## Computed values of Young's modulus, bulk modulus and volume per atom for crystals that contain nitrogen

The table below lists the Young's modulus, bulk modulus and volume per atom of 17 crystals that contain nitrogen, all of which I calculated with PET-MAD-S 1.6 in UPET 0.3.1. Not all of these crystals are necessarily possible to make, and calculations like mine cannot show which are. Some exist only on paper.

```
crystal             Young's modulus (GPa)  bulk modulus (GPa)  volume per atom (Å³)
ZrNb2CN2 (I4/mmm)                   326.5                 240                 11.49
Zr5SiN6 (C2/m)                      330.4                 215                 11.46
Al3Ga4As4N3 (R3m)                   119.3                  94                 17.36
Zr2Hf2CN2 (P2)                      330.7                 183                 13.88
TaW2MoN4 (P3m1)                     430.7                 296                 10.24
Zn2SiSnN4 (Pc)                      229.3                 170                 11.83
AlB2PN2 (Imm2)                      148.3                 123                 12.82
InN (NiAs type)                     131.4                 172                 12.94
Sc2AlGaN4 (R3m)                     360.6                 229                 10.03
GaB4N5 (R3m)                        573.0                 306                  6.90
YSc2AlN4 (Cm)                       275.7                 172                 11.43
ZrHf3NbC3N2 (Imm2)                  389.5                 227                 12.05
Ta2PN2Cl (Pc)                       163.4                 151                 14.27
Zr5HfN6 (C2/m)                      324.8                 209                 12.08
TiNbN2 (P4/nmm)                     322.2                 279                 10.18
Sc2AlGaN4 (I4/mmm)                  385.5                 211                 10.18
ScAlIn4N6 (Cm)                      161.2                 145                 14.44
```

At the top of the range for bulk modulus is GaB4N5 with 306 GPa, and at the bottom is Al3Ga4As4N3 with 94 GPa. When I compared the bulk modulus with the Young's modulus, a higher bulk modulus was most of the time linked to a higher Young's modulus. An example that breaks the pattern is TiNbN2 compared with Sc2AlGaN4 (I4/mmm). Its bulk modulus (279 GPa) is higher than that of Sc2AlGaN4 (I4/mmm) (211 GPa), and still its Young's modulus (322.2 GPa) is lower than the 385.5 GPa of Sc2AlGaN4 (I4/mmm). The mean bulk modulus is 162 GPa among the 6 crystals that contain aluminium and 223 GPa among those that do not.